Distance to the site's neighbours and maximum atomic spin moment of chromium-doped crystals

Each row is one of 15 chromium-doped crystals. The columns give distance to the site's neighbours and maximum atomic spin moment. Every value was calculated with r2SCAN+rVV10, using the unnamed plane-wave code.

| crystal | crystal structure | defect | mean distance to neighbours (Å) | max. spin moment of an atom (μB) |
|---|---|---|---|---|
| ZrSiO4 | I4_1/amd | Cr-doped, cell of 48 atoms | 1.74 | 1.55 |
| Ta2O5 | Cmmm | Cr-doped, cell of 28 atoms | 1.88 | 0.94 |
| PbTiO3 | P4mm | Cr-doped, cell of 40 atoms | 1.90 | 1.76 |
| SiC | P6_3mc | Cr-doped, cell of 48 atoms | 1.95 | 1.82 |
| BiFeO3 | R3c | Cr-doped, cell of 40 atoms | 2.08 | 3.87 |
| NbC | rock salt | Cr-doped, cell of 32 atoms | 2.19 | 2.31 |
| Hf3N4 | I-43d | Cr-doped, cell of 28 atoms | 2.29 | 2.03 |
| ZnS | zinc blende | Cr-doped, cell of 32 atoms | 2.37 | 3.46 |
| Si | diamond | Cr-doped, cell of 54 atoms | 2.40 | 2.59 |
| GaCuSe2 | I-42d | Cr-doped, cell of 32 atoms | 2.52 | 3.95 |
| NbWSe4 | P-6m2 | Cr-doped, cell of 24 atoms | 2.53 | 2.44 |
| WMoTe4 | Cm | Cr-doped, cell of 36 atoms | 2.68 | 2.41 |
| ZnTe | wurtzite | Cr-doped, cell of 36 atoms | 2.69 | 3.81 |
| Sb2Te3 | R-3m | Cr-doped, cell of 35 atoms | 2.81 | 3.31 |
| InSe | R3m | Cr-doped, cell of 28 atoms | 2.85 | 4.12 |

The trend is positive. A larger distance to the site's neighbours usually comes with a larger maximum atomic spin moment. The trend fails for Cr-doped WMoTe4 and Cr-doped BiFeO3. By distance to the site's neighbours, Cr-doped WMoTe4 is ahead: 2.68 Å against 2.08 Å. By maximum atomic spin moment, the result is smaller for Cr-doped WMoTe4: 2.41 μB against 3.87 μB. A mean distance to the site's neighbours of 1.90 Å holds for the 4 crystals that contain oxygen. The remaining ones average 2.48 Å.